For 15 crystals of three elements, the table gives the band gap and bulk modulus as calculated with HSE06 in the unnamed code. The mean atomic mass column is derived from the formula, not computed.

\begin{tabular}{lrrr}
\hline
crystal & band gap (eV) & mean atomic mass (u) & bulk modulus (GPa) \\
\hline
KMgF3 & 9.6 & 24.1 & 73 \\
CsCaF3 & 9.1 & 46.0 & 50 \\
RbCaF3 & 8.6 & 36.5 & 51 \\
KZnF3 & 6.3 & 32.3 & 77 \\
RbZnF3 & 6.3 & 41.6 & 75 \\
TlCdF3 & 5.4 & 74.8 & 62 \\
CsCdF3 & 5.4 & 60.5 & 59 \\
LaAlO3 & 4.8 & 42.8 & 213 \\
BaZrO3 & 4.7 & 55.3 & 165 \\
RbMnF3 & 4.1 & 39.5 & 66 \\
TlMnCl3 & 3.6 & 73.1 & 36 \\
PbTiO3 & 2.7 & 60.6 & 197 \\
BaSnO3 & 2.6 & 60.8 & 160 \\
CsPbI3 & 1.9 & 144.2 & 16 \\
CsHgCl3 & 0.5 & 88.0 & 32 \\
\hline
\end{tabular}

A higher mean atomic mass tends to go with a smaller band gap. TlCdF3 goes against this: its mean atomic mass is higher than that of RbMnF3 (74.8 u against 39.5 u), yet its band gap is larger (5.4 eV against 4.1 eV).